The table holds calculated band gaps of 7 crystals that contain oxygen. Method: optB88-vdW. Program: SIESTA. The crystal structures were relaxed beforehand with PBE, a different method. No calculation is needed for the mean atomic mass. The formula gives it.

```
crystal            mean atomic mass (u)  band gap (eV)
Hf3TiO8 (P-4m2)                    59.3            2.3
Ta3NbO10 (P4mm)                    56.8            1.2
TaNbO5 (Pmn2_1)                    50.6            2.1
Zr2TiSiO8 (Cmmm)                   32.2            1.6
KTi2FeO6 (P4/mmm)                  28.7            0.0
KScTi2O6 (P4/mmm)                  27.6            1.4
TiVO4 (Cmmm)                       27.1            0.0
```

Compare KScTi2O6 and TiVO4. The mean atomic mass is 27.6 u and 27.1 u, nearly equal. The band gap is 1.4 eV and 0.0 eV, clearly different. Sorted by mean atomic mass, the crystals show a mostly rising band gap. A crystal with a higher mean atomic mass usually has a larger band gap. Ta3NbO10 does not follow this. Its mean atomic mass is higher than that of Zr2TiSiO8, 56.8 u against 32.2 u. Yet its band gap is smaller: 1.2 eV against 1.6 eV.